**Computed density of states near the Fermi level and change in volume per atom for a set of point defects in crystals that contain nickel**

The following table reports calculated density of states near the Fermi level and change in volume per atom for 7 point defects in crystals that contain nickel, obtained with r2SCAN in the unnamed plane-wave code.

```
crystal  crystal structure                      defect  DOS within 0.4 eV of the Fermi level (states/eV per atom)  change in volume (%)
NiSi2             fluorite  As-doped, cell of 24 atoms                                                        0.3                 5.167
Ni                     fcc  Be-doped, cell of 27 atoms                                                        1.1                -1.011
ZnBe6Ni               R-3m  Fe-doped, cell of 32 atoms                                                        0.2                 1.629
In3Ni2               P-3m1  Pt-doped, cell of 30 atoms                                                        0.3                 1.346
Ni3Si           Cu3Au type  Bi-doped, cell of 32 atoms                                                        0.6                 3.804
NiPdGe2             P2_1/m                    12.5% Ga                                                        0.3                -0.395
AlNi             CsCl type  Mo-doped, cell of 32 atoms                                                        0.5                 2.213
```

We find no evident connection between the density of states near the Fermi level and the change in volume per atom for this set of crystals.